The table below lists the mean nearest-neighbour distance and effective electron mass of 12 crystals of space group I-4m2, calculated at the r2SCAN level with VASP.

| crystal | mean nearest-neighbour distance (Å) | electron mass (mₑ) |
|---|---|---|
| Ga2InAs3 | 2.4956 | 0.03 |
| Ga2InAsP2 | 2.4240 | 0.09 |
| Al2InSbAs2 | 2.5465 | 0.11 |
| BeCd2Te2Se | 2.5846 | 0.14 |
| ZnCd2S3 | 2.4489 | 0.17 |
| Zn2CdS3 | 2.3745 | 0.18 |
| Al2GaIn2N5 | 1.9854 | 0.19 |
| MgZn2SeS2 | 2.3866 | 0.20 |
| Mg5SeS4 | 2.4634 | 0.27 |
| Lu2ScInN4 | 2.3037 | 0.31 |
| Mg4CdO5 | 1.9969 | 0.41 |
| ZrHf2SiO8 | 1.8392 | 0.62 |

- In general, a larger mean nearest-neighbour distance goes along with a smaller effective electron mass in this set.
- For Mg5SeS4 and Zn2CdS3 the tendency does not hold. With 2.4634 Å, the mean nearest-neighbour distance of Mg5SeS4 is larger than the 2.3745 Å of Zn2CdS3, yet its effective electron mass, 0.27 mₑ, is larger than 0.18 mₑ.
- Of all entries, ZrHf2SiO8 shows the largest effective electron mass, 0.62 mₑ, and Ga2InAs3 the smallest, 0.03 mₑ.

Whether each of these crystals can actually be made cannot be decided from such calculations, and some are known only on paper.